# Band gap and effective hole mass of crystals that contain bromine

For 12 crystals that contain bromine we calculated the band gap and effective hole mass with GLLB-SC, using GPAW 26.7.0, and the results are collected in the following table. The crystal structures had been relaxed with PBE+D3(BJ) before these calculations. The column with the mean atomic mass needs no calculation, since the formula fixes it.

```
crystal,structure,band gap (eV),hole mass (mₑ),mean atomic mass (u)
Mg2BrCl3,P3m1,7.9,0.959,39.14
BeBrCl,Pbam,9.1,2.049,41.46
CaMgPBr,R3m,3.6,0.632,43.82
TiBr2F2,Cmmm,1.7,1.187,49.13
Cd2BrCl3,P3m1,5.0,1.188,68.51
MgPbBr2Cl2,Cm,5.0,1.132,77.04
ZnGeBr6,R3,2.5,1.177,77.18
ScAgBr4,P2/m,3.2,1.060,78.74
PdBr2,C2/c,1.3,1.690,88.74
BiSBr,Pnma,3.3,0.848,106.98
SrPbAsBr,Pmm2,1.2,0.953,112.41
AuBr,P4_2/ncm,2.6,0.742,138.44
```

The largest band gap belongs to BeBrCl (9.1 eV). The smallest band gap belongs to SrPbAsBr (1.2 eV). The band gap and the mean atomic mass mostly move in opposite directions here.

The tendency does not hold everywhere. Compare BiSBr and TiBr2F2: the band gap is 3.3 eV for BiSBr and 1.7 eV for TiBr2F2, while the mean atomic mass is 106.98 u for BiSBr and 49.13 u for TiBr2F2, so the mean atomic mass of BiSBr is higher. The mean band gap is 6.8 eV for the 4 crystals that contain chlorine and 2.4 eV for those that do not.